## Calculated change in volume per atom and distance to the site's neighbours of point defects in crystals that contain phosphorus

The following table holds calculated change in volume per atom and distance to the site's neighbours for 11 point defects in crystals that contain phosphorus. The calculations used PBEsol and were run in VASP.

\begin{tabular}{lrrrr}
\hline
crystal & crystal structure & defect & change in volume (\%) & mean distance to neighbours (Å) \\
\hline
In3SbAsP & Pm & S-doped, cell of 24 atoms & 0.318 & 2.6547 \\
As3P & R-3m & Si-doped, cell of 32 atoms & -1.032 & 2.4631 \\
GaP & wurtzite & Cd-doped, cell of 36 atoms & 1.007 & 2.4829 \\
Al2GaInP4 & P3m1 & 25\% Si & 2.744 & 2.4985 \\
Al7Sb2P5 & R3m & Pb-doped, cell of 42 atoms & 1.892 & 2.7096 \\
As2PN5 & Cm & 12.5\% Ge & 0.180 & 1.8220 \\
AlInSbP & P3m1 & Pb-doped, cell of 36 atoms & 2.023 & 2.8199 \\
AlGa3P2N2 & Pm & S-doped, cell of 32 atoms & -0.170 & 2.3585 \\
CoP3 & Im-3 & Cu-doped, cell of 32 atoms & 1.458 & 2.3041 \\
ZrRuP & Pnma & 12.5\% O & -1.028 & 2.6142 \\
B2PN & Cm & 16.7\% Zn & 49.335 & 2.4374 \\
\hline
\end{tabular}

No crystal here exceeds Pb-doped AlInSbP in distance to the site's neighbours, and none falls below As2PN5 with 12.5% Ge. The table shows no clear relation between change in volume per atom and distance to the site's neighbours. The 3 crystals that contain nitrogen have a mean distance to the site's neighbours of 2.2060 Å, the others one of 2.5684 Å.